Below are the density and volume per atom of 14 crystals of space group P-6m2 that contain oxygen. They come from PBE calculations in VASP 6.6.1. The column for mean atomic mass is derived from the formula rather than calculated. Measured volumes are usually slightly smaller than those from PBE. Densities from PBE are therefore slightly low.

```
crystal   density (g/cm³)  volume per atom (Å³)  mean atomic mass (u)
Bi2Te2O3             7.33                  23.3                 103.0
CoBrO                4.98                  17.2                  51.6
MgCdO                4.95                  17.1                  50.9
LuGeO                8.59                  17.0                  87.9
Cd2TeO3              6.74                  16.4                  66.7
CaAs2O5              3.42                  16.4                  33.7
MgSi4O8              2.08                  16.2                  20.4
InO2                 5.85                  13.9                  48.9
NdAgO4               6.59                  13.3                  52.7
Be2SeO2              3.38                  12.7                  25.8
Mg2ZnO3              3.55                  12.6                  27.0
SrFeO4               4.89                  11.7                  34.6
B3O7                 2.17                  11.1                  14.4
AlO2                 3.31                   9.9                  19.7
```

A trend links the two properties. When the mean atomic mass is higher, the volume per atom is usually larger as well. An exception is SrFeO4. Its mean atomic mass of 34.6 u is higher than the 20.4 u of MgSi4O8. Its volume per atom of 11.7 Å³ is smaller than the 16.2 Å³ of MgSi4O8.